**Density of states near the Fermi level and change in volume per atom of point defects in crystals that contain gold**

In this example we look at 10 point defects in crystals that contain gold. For each of them the table gives the density of states near the Fermi level and change in volume per atom, all calculated with r2SCAN using the unnamed code.

```json
[
  {"crystal": "CaAu2Ge2", "crystal structure": "I4/mmm", "defect": "Sb-doped, cell of 25 atoms", "DOS within 0.4 eV of the Fermi level (states/eV per atom)": 0.28, "change in volume (%)": 2.4},
  {"crystal": "In3Au2Sn", "crystal structure": "R-3m", "defect": "8.33% Cd", "DOS within 0.4 eV of the Fermi level (states/eV per atom)": 0.32, "change in volume (%)": 1.3},
  {"crystal": "Au", "crystal structure": "fcc", "defect": "1.85% Ca", "DOS within 0.4 eV of the Fermi level (states/eV per atom)": 0.28, "change in volume (%)": 0.8},
  {"crystal": "Ti3Au", "crystal structure": "Pm-3n", "defect": "Ta-doped, cell of 32 atoms", "DOS within 0.4 eV of the Fermi level (states/eV per atom)": 0.95, "change in volume (%)": 0.3},
  {"crystal": "AuSb2", "crystal structure": "Pa-3", "defect": "Ag-doped, cell of 24 atoms", "DOS within 0.4 eV of the Fermi level (states/eV per atom)": 0.40, "change in volume (%)": 0.2},
  {"crystal": "NbAu2", "crystal structure": "P6/mmm", "defect": "V-doped, cell of 27 atoms", "DOS within 0.4 eV of the Fermi level (states/eV per atom)": 0.40, "change in volume (%)": -0.2},
  {"crystal": "Cu2AuSn3", "crystal structure": "Cm", "defect": "16.7% Pb", "DOS within 0.4 eV of the Fermi level (states/eV per atom)": 0.34, "change in volume (%)": 1.7},
  {"crystal": "Ni2CuAu3Sn2", "crystal structure": "Amm2", "defect": "Zn-doped, cell of 32 atoms", "DOS within 0.4 eV of the Fermi level (states/eV per atom)": 0.45, "change in volume (%)": 0.7},
  {"crystal": "CuAuSn2", "crystal structure": "P312", "defect": "16.7% Ag", "DOS within 0.4 eV of the Fermi level (states/eV per atom)": 0.34, "change in volume (%)": 1.7},
  {"crystal": "LaNiAuSn2", "crystal structure": "Cmme", "defect": "Sb-doped, cell of 30 atoms", "DOS within 0.4 eV of the Fermi level (states/eV per atom)": 0.39, "change in volume (%)": 0.1}
]
```

In most cases, the crystal with the larger change in volume per atom of a pair is also the one whose density of states near the Fermi level is lower, so one property tends to fall as the other rises. The comparison of Zn-doped Ni2CuAu3Sn2 with Sb-doped LaNiAuSn2 goes against the trend. Although Zn-doped Ni2CuAu3Sn2 has the larger change in volume per atom of the two, 0.7 % rather than 0.1 %, its density of states near the Fermi level is higher: 0.45 states/eV per atom against 0.39 states/eV per atom. If we sort the table by change in volume per atom, Sb-doped CaAu2Ge2 comes out on top with 2.4 %, and V-doped NbAu2 sits at the bottom with -0.2 %.